I calculated the density of states near the Fermi level and longitudinal speed of sound of 11 crystals of space group I4/mmm that contain germanium with r2SCAN, using the unnamed code, and the values are collected in the table below.

```
crystal      DOS within 0.2 eV of the Fermi level (states/eV per atom)  longitudinal speed of sound (km/s)
Sc2Al4FeGe2                                                      0.410                               6.504
NbGe2                                                            0.288                               6.256
WGe2                                                             0.208                               5.736
Ru2Ge3                                                           0.376                               5.253
Sc2Zn4FeGe2                                                      0.341                               5.164
Sc2Ga4FeGe2                                                      0.359                               5.146
ReGe2                                                            0.498                               5.040
ThRu2Ge2                                                         0.440                               5.025
CoGe2                                                            0.513                               4.708
ThOs2Ge2                                                         0.489                               4.598
ThPd2Ge2                                                         0.424                               4.443
```

Where the density of states near the Fermi level is higher, the longitudinal speed of sound is mostly lower. Compare Sc2Al4FeGe2 with Sc2Zn4FeGe2. The density of states near the Fermi level of Sc2Al4FeGe2 is 0.410 states/eV per atom, that of Sc2Zn4FeGe2 0.341 states/eV per atom, but the longitudinal speed of sound of Sc2Al4FeGe2, 6.504 km/s, is higher than that of Sc2Zn4FeGe2, 5.164 km/s. The longitudinal speed of sound ranges from 4.443 km/s for ThPd2Ge2 up to 6.504 km/s for Sc2Al4FeGe2. If I take only the 3 crystals that contain thorium, the longitudinal speed of sound averages 4.689 km/s. The others average 5.476 km/s.